# Calculated width of the top valence band, density and minimum direct gap for crystals of two elements

Calculations with PBEsol in the unnamed plane-wave code gave the width of the top valence band, density and minimum direct gap listed here. The table holds 13 crystals of two elements. The mean atomic mass is not a calculated result. It follows from the formula.

| crystal | structure | mean atomic mass (u) | top valence band width (eV) | density (g/cm³) | minimum direct gap (eV) |
|---|---|---|---|---|---|
| B2O3 | Cmc2_1 | 13.9 | 0.56 | 3.09 | 8.7 |
| BN | wurtzite | 12.4 | 5.49 | 3.51 | 8.2 |
| LiCl | rock salt | 21.2 | 1.20 | 2.17 | 6.3 |
| Al2O3 | corundum | 20.4 | 0.63 | 3.96 | 6.0 |
| KCl | zinc blende | 37.3 | 0.05 | 1.47 | 4.9 |
| ZnF2 | rutile | 34.5 | 1.21 | 4.93 | 3.5 |
| LiC | Immm | 9.5 | 0.90 | 1.38 | 3.4 |
| TiO2 | C2/m | 26.6 | 0.47 | 3.74 | 3.0 |
| Nb2O5 | C2/m | 38.0 | 0.97 | 4.54 | 2.9 |
| TeO2 | fluorite | 53.2 | 3.35 | 7.03 | 2.6 |
| WO3 | P6/mmm | 58.0 | 1.09 | 6.43 | 1.4 |
| PbS | zinc blende | 119.6 | 2.03 | 5.67 | 1.1 |
| GeSe | GeS type | 75.8 | 1.97 | 6.04 | 0.6 |

Minimum direct gap and mean atomic mass tend to move in opposite directions. Where the minimum direct gap is larger, the mean atomic mass is usually lower. The tendency does not hold for LiCl and LiC. The minimum direct gap is 6.3 eV for LiCl and 3.4 eV for LiC. The mean atomic mass is 21.2 u for LiCl and 9.5 u for LiC, so higher for LiCl. The largest minimum direct gap in the table belongs to B2O3. The smallest belongs to GeSe.